## Crystals that contain lithium, with calculated formation energy, Debye temperature and shear modulus

For 13 crystals that contain lithium we calculated the formation energy, Debye temperature and shear modulus with r2SCAN, using GPAW 26.7.0, and collected the results in the table below.

| crystal | formation energy (eV/atom) | elastic Debye temperature (K) | shear modulus (GPa) |
|---|---|---|---|
| LiAlCd2Te4 (I-42m) | -0.7101 | 179 | 14 |
| CsLiS (P6_3/mmc) | -1.3315 | 245 | 17 |
| LiHg (CsCl type) | -0.3677 | 175 | 18 |
| LiCdBi (half-Heusler) | -0.3422 | 191 | 20 |
| Na3LiH4 (Pm-3m) | -0.2917 | 609 | 25 |
| Li2S (P6_3/mmc) | -1.3270 | 518 | 25 |
| LiCl (rock salt) | -2.0645 | 444 | 25 |
| LiSc2Rh (Heusler) | -0.5825 | 315 | 28 |
| LiGa (Fd-3m) | -0.3468 | 390 | 36 |
| LiIn2Rh (Heusler) | -0.5051 | 287 | 41 |
| LiInGe (half-Heusler) | -0.3258 | 339 | 42 |
| LiScRhSb (F-43m) | -0.9437 | 378 | 59 |
| LiIr2Si (Heusler) | -0.7067 | 444 | 136 |

Na3LiH4 has the highest formation energy in the table, at -0.2917 eV/atom. The lowest formation energy belongs to LiCl, at -2.0645 eV/atom. In this table the formation energy and the shear modulus show no clear relation. With formation energies of -0.7101 eV/atom and -0.7067 eV/atom, LiAlCd2Te4 and LiIr2Si are nearly alike in this respect. Their shear moduli, however, are 14 GPa and 136 GPa.